## Computed Poisson's ratio, volume per atom and formation energy for a set of crystals of space group R32

The following table reports the Poisson's ratio, volume per atom and formation energy of 11 crystals of space group R32. All values were computed at the MACE-MPA-0 level with MACE 0.3.16.

| crystal | Poisson's ratio | volume per atom (Å³) | formation energy (eV/atom) |
|---|---|---|---|
| Ba3Al3SiGe2 | 0.20 | 28.10 | −0.452 |
| ScAlO3 | 0.28 | 10.33 | −3.346 |
| LiTa2AgO6 | 0.28 | 11.80 | −2.492 |
| ScGaO3 | 0.31 | 10.99 | −2.794 |
| LuYS3 | 0.33 | 24.65 | −2.071 |
| AlIn2BO6 | 0.33 | 11.71 | −2.140 |
| Ta2MoN3 | 0.34 | 10.62 | −0.844 |
| Ni5Sn | 0.34 | 12.25 | −0.062 |
| PtMo2 | 0.35 | 15.26 | −0.150 |
| Sc5BN6 | 0.35 | 12.63 | −1.521 |
| BaSc2B2O7 | 0.38 | 18.14 | −3.129 |

We find no systematic dependence of the Poisson's ratio on the formation energy among these crystals. The Poisson's ratio ranges from 0.20 for Ba3Al3SiGe2 to 0.38 for BaSc2B2O7. Separating the 3 crystals that contain aluminium from the others gives mean values of the Poisson's ratio of 0.27 and 0.34, respectively.